This table holds the Fermi velocity and density of states near the Fermi level that I calculated for 6 elemental crystals. The calculations were done with PBE+SOC in FLEUR MaX-R8.1. For the structures, I used those obtained earlier by relaxation with PBEsol.

```
crystal  structure  mean Fermi velocity (×10⁵ m/s)  DOS within 0.2 eV of the Fermi level (states/eV per atom)
Sc             hcp                            2.35                                                        1.9
V              hcp                            3.23                                                        1.7
Ca             fcc                            3.54                                                        1.2
Sn        I4_1/amd                           12.66                                                        0.5
Ag        P6_3/mmc                           13.57                                                        0.3
Zn             hcp                           14.57                                                        0.2
```

I find that ranking the crystals by density of states near the Fermi level gives the reverse of the sequence by Fermi velocity. The highest Fermi velocity in the table belongs to Zn (14.57 ×10⁵ m/s), the lowest to Sc (2.35 ×10⁵ m/s).